# Crystals of two elements: band gaps

Using RPBE in GPAW, the band gaps were calculated for 8 crystals of two elements, and the results are tabulated below. Each structure had first been relaxed with rev-vdW-DF2. The mean atomic mass is fixed by the formula and does not depend on the calculations.

| crystal | structure | mean atomic mass (u) | band gap (eV) |
|---|---|---|---|
| PbI2 | P6_3mc | 153.7 | 2.35 |
| PbBr2 | P6_3mc | 122.3 | 2.67 |
| ReTe2 | R3m | 147.1 | 0.00 |
| WS2 | R3m | 82.7 | 1.06 |
| WSe2 | R3m | 113.9 | 1.05 |
| NbTe2 | R3m | 116.0 | 0.00 |
| WTe2 | R3m | 146.3 | 0.93 |
| WO2 | R3m | 71.9 | 1.05 |

The mean atomic mass does not follow the band gap in any clear way here. Averaged over the 3 crystals that contain tellurium, the band gap is 0.31 eV. The remaining crystals average 1.64 eV.